Films that contain magnesium: calculated band gap and ionisation energy

Here we gather the calculated band gap and ionisation energy of 7 films that contain magnesium. Every value was obtained with HSEsol using VASP. The structures used here were not relaxed with the same method but had been relaxed beforehand with HSE06.

```json
[
  {"crystal": "MgCN2(11-20)", "crystal structure": "P6_3/mmc", "film": "8.1 Å", "band gap (eV)": 4.295, "ionisation energy (eV)": 5.964},
  {"crystal": "MgS(11-20)", "crystal structure": "wurtzite", "film": "6.0 Å", "band gap (eV)": 4.226, "ionisation energy (eV)": 6.880},
  {"crystal": "Mg2ZnCdO4(11-20)", "crystal structure": "P3m1", "film": "8.3 Å", "band gap (eV)": 2.840, "ionisation energy (eV)": 6.397},
  {"crystal": "Mg2Zn2HgSe5(100)", "crystal structure": "I-4m2", "film": "8.3 Å", "band gap (eV)": 2.208, "ionisation energy (eV)": 6.130},
  {"crystal": "MgSnPbSe3(11-20)", "crystal structure": "P3m1", "film": "8.3 Å", "band gap (eV)": 1.866, "ionisation energy (eV)": 5.212},
  {"crystal": "Sr2MgSb2(110)", "crystal structure": "Cmc2_1", "film": "9.2 Å", "band gap (eV)": 1.210, "ionisation energy (eV)": 3.374},
  {"crystal": "Mg6Se5S(010)", "crystal structure": "C2/m", "film": "5.7 Å", "band gap (eV)": 0.969, "ionisation energy (eV)": 5.105}
]
```

Crystals with a higher ionisation energy tend to have a larger band gap as well, although this is a tendency rather than a strict rule. Mg2ZnCdO4(11-20) and MgCN2(11-20) run against this tendency. Mg2ZnCdO4(11-20) has the higher ionisation energy (6.397 eV against 5.964 eV), while its band gap of 2.840 eV is smaller than the 4.295 eV of MgCN2(11-20).

The two ends of the table in band gap are MgCN2(11-20), with 4.295 eV, and Mg6Se5S(010), with 0.969 eV, the former having the largest band gap and the latter the smallest band gap. Among the crystals in the table, 3 contain selenium. Their mean band gap is 1.681 eV, whereas the mean for the others is 3.143 eV.